The maximum zone-centre phonon frequency without LO shift, minimum optical phonon frequency, bulk modulus and Young's modulus of crystals of space group R3m

For this comparison I took 21 crystals of space group R3m and calculated their maximum zone-centre phonon frequency without LO shift, minimum optical phonon frequency, bulk modulus and Young's modulus with PET-OMat-S, using UPET 0.3.1.

```
crystal,"max. phonon at Γ, no LO shift (cm⁻¹)",min. optical phonon at Γ (cm⁻¹),bulk modulus (GPa),Young's modulus (GPa)
Y2Pd2BiSb,174,68.47,82.3,106.2
Mg2ZnNiSn2,241,69.22,58.0,72.8
AlCuBrN,765,64.52,43.7,47.5
Ga3InBAs5,602,34.71,62.3,88.5
Al2PN,633,157.70,110.2,153.6
MgZn4Te5,274,24.54,39.3,45.1
FeCo3Ni,278,75.47,170.9,200.4
NiSnAs2,252,41.46,65.8,41.4
In3B2As5,624,28.93,60.9,68.1
CdPb4Te4S,181,19.92,38.9,15.5
TiAl3Ni3Mo,328,85.83,151.1,131.0
GaAlN2,693,179.06,179.8,284.1
K4MgAsP,436,48.81,14.6,20.6
AlGa2In2N5,730,62.04,145.4,204.4
V2NiPtSi2,333,98.87,157.9,151.6
Mg2Zn3SeS4,390,38.49,58.9,64.2
Ga4InAs5,255,35.12,55.8,82.8
Si11GeC2,728,57.48,93.7,143.9
VAlC2,802,189.72,163.7,150.8
LaCu4Pd,264,78.57,96.2,79.5
HfFe2MoSb2,307,115.25,139.7,180.4
```

If I sort the table by minimum optical phonon frequency, VAlC2 comes out on top at 189.72 cm⁻¹ and CdPb4Te4S at the bottom at 19.92 cm⁻¹. I see a general tendency for the minimum optical phonon frequency to be higher when the bulk modulus is higher. It is a tendency, not a law. Ga3InBAs5 and AlCuBrN break the pattern. With 62.3 GPa, Ga3InBAs5 has the higher bulk modulus (against 43.7 GPa for AlCuBrN), while its minimum optical phonon frequency of 34.71 cm⁻¹ is lower than the 64.52 cm⁻¹ of AlCuBrN. On average, the minimum optical phonon frequency is 123.14 cm⁻¹ for the 6 crystals that contain aluminium and 55.69 cm⁻¹ for the rest.